## Crystals that contain indium compared by formation energy and mean nearest-neighbour distance

For 10 crystals that contain indium, the table gives the formation energy and mean nearest-neighbour distance that PBE calculations in GPAW yield. The calculations do not produce the mean atomic mass. It follows from the formula.

| crystal | structure | formation energy (eV/atom) | mean atomic mass (u) | mean nearest-neighbour distance (Å) |
|---|---|---|---|---|
| LuInAg2 | Heusler | −0.3221 | 126.38 | 2.9997 |
| In7Au4Bi | Amm2 | −0.2238 | 150.05 | 2.8801 |
| GaInBiI | P6_3mc | −0.1240 | 130.11 | 2.8774 |
| InAs | rock salt | −0.0458 | 94.87 | 2.8696 |
| AlGaInSb3 | P3m1 | −0.1439 | 96.13 | 2.7180 |
| In6SbAs4P | P3m1 | −0.2135 | 95.11 | 2.6629 |
| In4SbAs2P | P-42m | −0.1962 | 95.23 | 2.6595 |
| In3AsP2 | C222_1 | −0.2525 | 80.22 | 2.5923 |
| InS | Pnnm | −0.5263 | 73.44 | 2.5391 |
| AlIn3P4 | Pmm2 | −0.3444 | 61.92 | 2.4781 |

The smallest mean nearest-neighbour distance belongs to AlIn3P4 (2.4781 Å), the largest mean nearest-neighbour distance to LuInAg2 (2.9997 Å). As a rule, the mean nearest-neighbour distance is larger where the mean atomic mass is higher. The tendency does not hold for In4SbAs2P and InAs. Although In4SbAs2P has a higher mean atomic mass (95.23 u against 94.87 u), its mean nearest-neighbour distance is smaller than that of InAs (2.6595 Å against 2.8696 Å).

These calculations leave open whether every crystal here can be made. Some of them exist only on paper.